Crystals that contain titanium: calculated volume per atom and formation energy

Here we look at 7 crystals that contain titanium. Their volume per atom and formation energy, as listed below, are results of calculations with PBEsol, performed in VASP 6.6.1. The mean atomic mass is included for comparison. It is fixed by the formula and is not a computed result.

| crystal | mean atomic mass (u) | volume per atom (Å³) | formation energy (eV/atom) |
|---|---|---|---|
| HfTi (C2) | 113.18 | 19.1 | 0.021 |
| Ti3NiSi8 (Pm-3m) | 35.58 | 16.1 | −0.184 |
| TiZn2Ni (Heusler) | 59.33 | 13.0 | −0.245 |
| TiTaNb2Ir8 (R3m) | 162.70 | 15.8 | −0.263 |
| TiAl2Cu (Pmn2_1) | 41.34 | 14.5 | −0.300 |
| Ti2Ta2Si3Ge (Pm) | 76.81 | 15.4 | −0.428 |
| Zr2TiN3 (Immm) | 45.39 | 11.1 | −1.912 |

Among these crystals, the formation energy is highest for HfTi and lowest for Zr2TiN3, with values of 0.021 eV/atom and −1.912 eV/atom respectively. The table suggests a connection between formation energy and volume per atom. Crystals with a higher formation energy usually show a larger volume per atom as well. The trend does not hold for TiZn2Ni and Ti2Ta2Si3Ge. Although the formation energy of TiZn2Ni is higher (−0.245 eV/atom compared with −0.428 eV/atom), its volume per atom of 13.0 Å³ is smaller than the 15.4 Å³ of Ti2Ta2Si3Ge.